### Crystals that contain germanium, calculated transverse speed of sound, elastic constant C11, Poisson's ratio and longitudinal speed of sound

This record gives calculated transverse speed of sound, elastic constant C11, Poisson's ratio and longitudinal speed of sound for 16 crystals that contain germanium. The calculations were run in MACE 0.3.16 with MACE-MPA-0.

```
crystal      structure  transverse speed of sound (km/s)  C11 (GPa)  Poisson's ratio  longitudinal speed of sound (km/s)
MgGeO3             R32                             4.389     291.66           0.2636                               7.746
Ti6SiGe2         P-62m                             3.882     265.21           0.2750                               6.969
Ge3Sn3N8          R-3m                             3.849     320.66           0.2621                               6.778
Al2GeSnO6           R3                             3.586     290.22           0.3003                               6.714
Ti3Co3SiGe2        P-6                             3.270     252.16           0.3243                               6.412
TiCo6SiGe5        P6mm                             3.414     303.63           0.2935                               6.316
CdCo6Ge6        P6/mmm                             2.608     249.97           0.3360                               5.247
Ge11Sn            P3m1                             2.642     123.22           0.2761                               4.751
Ge2SeS            R-3m                             2.564     106.31           0.2856                               4.680
Pd6SiGeSn          P-6                             1.955     190.27           0.3728                               4.342
GeS                R3m                             2.215      90.15           0.3063                               4.191
BaPdSiGe2         I4mm                             2.210     107.05           0.2934                               4.087
MnCo3Ge3Pb          R3                             1.976     160.25           0.3377                               3.991
GePb3C2           P3m1                             1.369      76.10           0.3606                               2.932
Ge3Sn2Te4Se        R3m                             1.461      63.81           0.3022                               2.744
Ge4SnPb3         P-43m                             1.363      43.17           0.3253                               2.678
```

Crystals with a higher transverse speed of sound generally had a higher longitudinal speed of sound as well. The trend did not hold for BaPdSiGe2 compared with Pd6SiGeSn. Although BaPdSiGe2 had the higher transverse speed of sound (2.210 km/s versus 1.955 km/s), its longitudinal speed of sound (4.087 km/s) was lower than that of Pd6SiGeSn (4.342 km/s). Of all entries, MgGeO3 had the highest transverse speed of sound (4.389 km/s) and Ge4SnPb3 the lowest (1.363 km/s).